With rSCAN in VASP 6.6.1, the mean nearest-neighbour distance and density were calculated for 14 crystals that contain platinum. The results are listed in the table. The mean atomic mass was not calculated here. It is given by the chemical formula alone.

```
crystal                mean nearest-neighbour distance (Å)  density (g/cm³)  mean atomic mass (u)
AuPt (P4/mmm)                                       2.8155             19.9                196.03
InPt3 (Cu3Au type)                                  2.8413             17.9                175.01
Pt4GeSn (P-6m2)                                     2.6514             16.5                161.94
AgPt (P4/mmm)                                       2.7690             15.5                151.48
Ag3Pt (P2/m)                                        2.7827             12.9                129.67
PdPtGe2 (Pmc2_1)                                    2.4880             11.4                111.69
PtIrSi2 (Pmm2)                                      2.4292             13.1                110.87
Li2Cd4AuPt (R3m)                                    2.7635              9.9                106.95
Ti4PdPt3Si2Sn2 (Cmm2)                               2.5835              8.9                 98.06
Fe3Pt (Cu3Au type)                                  2.6434             11.5                 90.65
Ti4PdPt3Si3Sn (R3m)                                 2.5402              8.6                 90.51
PtP2 (Pa-3)                                         2.2514              9.1                 85.68
Fe3Co2Pt (P-3m1)                                    2.4533             10.8                 80.08
CdPt3O6 (Cmmm)                                      2.0332             11.2                 79.36
```

Of all entries, the mean nearest-neighbour distance of InPt3 is largest (2.8413 Å). That of CdPt3O6 is smallest (2.0332 Å). Crystals with a larger mean nearest-neighbour distance mostly have a higher mean atomic mass as well. This is a tendency, not a strict rule. Fe3Pt is an exception. Its mean nearest-neighbour distance is larger than that of PdPtGe2 (2.6434 Å against 2.4880 Å). Yet its mean atomic mass, 90.65 u, is lower than that of PdPtGe2, 111.69 u. Ti4PdPt3Si3Sn and PtIrSi2 also go against the tendency. Ti4PdPt3Si3Sn has the larger mean nearest-neighbour distance (2.5402 Å against 2.4292 Å). Yet its mean atomic mass is lower than that of PtIrSi2: 90.51 u against 110.87 u. For Pt4GeSn, the mean nearest-neighbour distance is 2.6514 Å, and for Fe3Pt, 2.6434 Å. These are nearly the same. The mean atomic mass values, 161.94 u and 90.65 u, are not.